Listed here are 11 films that contain lutetium together with their mean nearest-neighbour distance and surface energy, which were obtained from MACE-MPA-0 calculations in MACE.

```json
[
  {"crystal": "Lu2S3(0001)", "crystal structure": "R-3c", "film": "12.0 Å", "mean nearest-neighbour distance (Å)": 2.612, "surface energy (J/m²)": 0.36},
  {"crystal": "RbLuSO(11-20)", "crystal structure": "R3m", "film": "5.5 Å", "mean nearest-neighbour distance (Å)": 2.441, "surface energy (J/m²)": 0.50},
  {"crystal": "CsLuS2(11-20)", "crystal structure": "R-3m", "film": "6.0 Å", "mean nearest-neighbour distance (Å)": 2.835, "surface energy (J/m²)": 0.59},
  {"crystal": "LuNbO4(001)", "crystal structure": "P2/c", "film": "5.2 Å", "mean nearest-neighbour distance (Å)": 1.945, "surface energy (J/m²)": 0.83},
  {"crystal": "LuPtBi(110)", "crystal structure": "half-Heusler", "film": "4.7 Å", "mean nearest-neighbour distance (Å)": 2.724, "surface energy (J/m²)": 0.84},
  {"crystal": "LaLuCO(11-20)", "crystal structure": "R3m", "film": "7.1 Å", "mean nearest-neighbour distance (Å)": 2.244, "surface energy (J/m²)": 1.15},
  {"crystal": "LuYInNi2(010)", "crystal structure": "Amm2", "film": "3.8 Å", "mean nearest-neighbour distance (Å)": 2.505, "surface energy (J/m²)": 1.15},
  {"crystal": "LaLuO3(001)", "crystal structure": "Pnma", "film": "11.6 Å", "mean nearest-neighbour distance (Å)": 2.211, "surface energy (J/m²)": 1.19},
  {"crystal": "LuGaO3(001)", "crystal structure": "C2/m", "film": "17.9 Å", "mean nearest-neighbour distance (Å)": 1.916, "surface energy (J/m²)": 1.52},
  {"crystal": "Lu3InN4(010)", "crystal structure": "C2/m", "film": "5.0 Å", "mean nearest-neighbour distance (Å)": 2.277, "surface energy (J/m²)": 2.22},
  {"crystal": "LuRuB4(010)", "crystal structure": "Pbam", "film": "5.7 Å", "mean nearest-neighbour distance (Å)": 1.916, "surface energy (J/m²)": 2.63}
]
```

Moving to entries with a higher surface energy, one usually finds that the mean nearest-neighbour distance is smaller. One deviation concerns LuPtBi(110) and RbLuSO(11-20), where the surface energy is higher for LuPtBi(110) (0.84 J/m², compared with 0.50 J/m² for RbLuSO(11-20)) but the mean nearest-neighbour distance of LuPtBi(110) (2.724 Å) is larger than that of RbLuSO(11-20) (2.441 Å).